## Density of states near the Fermi level and maximum atomic spin moment for a set of crystals that contain niobium: calculated values

The table below lists the density of states near the Fermi level and maximum atomic spin moment of 10 crystals that contain niobium, calculated with PBEsol in Quantum ESPRESSO 7.5. Prior to these calculations, all structures were relaxed with PBE.

| crystal | structure | DOS within 0.2 eV of the Fermi level (states/eV per atom) | max. spin moment of an atom (μB) |
|---|---|---|---|
| Nb2CrN3 | I4/mmm | 0.5 | 2.305 |
| NbRuO4 | Cmmm | 0.6 | 0.575 |
| Ba2NbFeO6 | Amm2 | 0.2 | 3.400 |
| NbCrCN | R3m | 0.4 | 1.758 |
| NbAlCoNi | P4mm | 0.7 | 0.000 |
| Ba2NbFeO6 | Pmm2 | 0.2 | 3.410 |
| Sr2NbRuO6 | I4/m | 0.3 | 0.587 |
| TiNbO4 | I-4m2 | 0.6 | 0.350 |
| TaNbCo4 | F-43m | 1.5 | 0.297 |
| Sr2NbVO6 | P4/mmm | 0.3 | 1.144 |

- Among the crystals in the table, 6 contain oxygen. Their mean density of states near the Fermi level is 0.4 states/eV per atom, while that of the rest is 0.8 states/eV per atom.
- Crystals with a higher density of states near the Fermi level tend to have a smaller maximum atomic spin moment, although the relation is not strict.
- The tendency does not hold for Nb2CrN3 and Sr2NbRuO6: with 0.5 states/eV per atom the density of states near the Fermi level of Nb2CrN3 is higher than the 0.3 states/eV per atom of Sr2NbRuO6, while the maximum atomic spin moment of Nb2CrN3, 2.305 μB, is larger than that of Sr2NbRuO6, 0.587 μB.